Computed Fermi velocity and density of selected crystals of two elements

For 16 crystals of two elements, the Fermi velocity and density were calculated with PBE using CP2K, and the results are collected in the table below. No calculation was needed for the mean atomic mass, which is obtained from the formula.

<table>
<tr><th>crystal</th><th>structure</th><th>mean Fermi velocity (×10⁵ m/s)</th><th>mean atomic mass (u)</th><th>density (g/cm³)</th></tr>
<tr><td>AuPt</td><td>CsCl type</td><td>4.3</td><td>196.03</td><td>19.38</td></tr>
<tr><td>Ta3Hg</td><td>Cu3Au type</td><td>3.7</td><td>185.86</td><td>16.69</td></tr>
<tr><td>NiAu3</td><td>Cu3Au type</td><td>4.7</td><td>162.40</td><td>16.66</td></tr>
<tr><td>ZnRe2</td><td>I4/mmm</td><td>5.1</td><td>145.93</td><td>16.64</td></tr>
<tr><td>W2Mo</td><td>CdI2 type</td><td>7.9</td><td>154.54</td><td>16.10</td></tr>
<tr><td>ZrTa2</td><td>I4/mmm</td><td>3.8</td><td>151.04</td><td>12.66</td></tr>
<tr><td>TiAu</td><td>CsCl type</td><td>2.8</td><td>122.42</td><td>11.60</td></tr>
<tr><td>PdBi</td><td>NiAs type</td><td>8.2</td><td>157.70</td><td>11.03</td></tr>
<tr><td>LuTe</td><td>rock salt</td><td>7.9</td><td>151.28</td><td>9.04</td></tr>
<tr><td>WP</td><td>zinc blende</td><td>3.4</td><td>107.41</td><td>8.97</td></tr>
<tr><td>NbAs2</td><td>I4/mmm</td><td>7.9</td><td>80.92</td><td>7.87</td></tr>
<tr><td>ScZr3</td><td>Cu3Au type</td><td>3.2</td><td>79.66</td><td>5.70</td></tr>
<tr><td>NbAl</td><td>R-3m</td><td>4.8</td><td>59.94</td><td>5.68</td></tr>
<tr><td>LaSi2</td><td>P6/mmm</td><td>6.5</td><td>65.03</td><td>4.94</td></tr>
<tr><td>VP2</td><td>P6/mmm</td><td>4.8</td><td>37.63</td><td>4.77</td></tr>
<tr><td>LaSi2</td><td>I4/mmm</td><td>7.2</td><td>65.03</td><td>4.15</td></tr>
</table>

At the top of the range for Fermi velocity is PdBi, with 8.2 ×10⁵ m/s. At the bottom is TiAu, with 2.8 ×10⁵ m/s. No clear trend links the density to the Fermi velocity in these results. For the 3 crystals that contain gold, the mean Fermi velocity comes to 3.9 ×10⁵ m/s. For all other crystals it is 5.7 ×10⁵ m/s. PBE usually gives volumes slightly larger than measured, and so densities slightly too low.